Below are 14 crystals that contain scandium with their effective hole mass, minimum direct gap and effective electron mass. All values come from mBJ calculations run in VASP 6.6.1. The geometries used here were relaxed with PBE in a separate step.

| crystal | structure | hole mass (mₑ) | minimum direct gap (eV) | electron mass (mₑ) |
|---|---|---|---|---|
| ScInSe3 | P6_3/mmc | 0.224 | 0.8 | 0.15 |
| YSc2GaN4 | P4/mmm | 0.423 | 1.3 | 0.37 |
| YSc2InN4 | I4/mmm | 0.612 | 1.6 | 0.47 |
| Sc3InN4 | Pm-3m | 0.611 | 1.7 | 0.46 |
| Y2ScInN4 | R3m | 0.520 | 2.3 | 0.50 |
| Sc2Al2GaN5 | C2/m | 0.581 | 2.4 | 0.59 |
| ScTaSn2O6 | P4/mmm | 0.521 | 2.5 | 0.32 |
| Sc5AlN6 | R3 | 0.469 | 2.7 | 0.64 |
| YScN2 | P3m1 | 0.537 | 2.7 | 0.82 |
| Sc2AlGaN4 | Pmm2 | 0.575 | 2.8 | 0.94 |
| ScIn3O6 | P-3m1 | 2.886 | 2.9 | 0.38 |
| ScInN2 | R-3m | 0.497 | 3.4 | 0.86 |
| LaYSc2O6 | P-3m1 | 2.078 | 4.5 | 1.15 |
| CaYScO4 | I4mm | 1.691 | 4.9 | 0.82 |

Of all entries, CaYScO4 reaches the largest minimum direct gap with 4.9 eV, while ScInSe3 stays at 0.8 eV, the smallest value listed. There is a general tendency for the effective electron mass to be larger in crystals where the minimum direct gap is larger. The tendency does not hold for ScTaSn2O6 and YSc2InN4. With a minimum direct gap of 2.5 eV against 1.6 eV, ScTaSn2O6 still has an effective electron mass of 0.32 mₑ, which is smaller than the 0.47 mₑ of YSc2InN4. The same happens for ScIn3O6 compared with Sc2Al2GaN5. With 2.9 eV against 2.4 eV, ScIn3O6 has the larger minimum direct gap of the two, while its effective electron mass (0.38 mₑ) is smaller than that of Sc2Al2GaN5 (0.59 mₑ). Averaged over the 4 crystals that contain oxygen, the minimum direct gap is 3.7 eV. For the rest it is 2.2 eV. These calculations say nothing about whether each crystal can be made. Some of them have never been more than hypothetical.